**Crystals of space group I-43m that contain selenium and their lattice parameter a, density and maximum zone-centre phonon frequency without LO shift**

We consider 7 crystals of space group I-43m that contain selenium. Their lattice parameter a, density and maximum zone-centre phonon frequency without LO shift were calculated with VASP 6.6.1 at the PBE level and are listed below.

| crystal | a (Å) | density (g/cm³) | max. phonon at Γ, no LO shift (cm⁻¹) |
|---|---|---|---|
| TaTl3Se4 | 8.07 | 7.03 | 265.00 |
| VTl3Se4 | 7.91 | 6.59 | 361.33 |
| NbTl3Se4 | 8.04 | 6.53 | 303.46 |
| Na3TaSe4 | 7.52 | 4.42 | 256.52 |
| Na3SbSe4 | 7.56 | 3.89 | 242.39 |
| Na3NbSe4 | 7.50 | 3.76 | 289.48 |
| Na3PSe4 | 7.38 | 3.44 | 394.22 |

In general, a larger lattice parameter a goes together with a higher density. NbTl3Se4 and VTl3Se4 form an exception: with lattice parameter a values of 8.04 Å and 7.91 Å, the density of NbTl3Se4 (6.53 g/cm³) is lower than that of VTl3Se4 (6.59 g/cm³).

Volumes calculated with PBE are usually slightly larger than measured ones, so the densities come out slightly too low.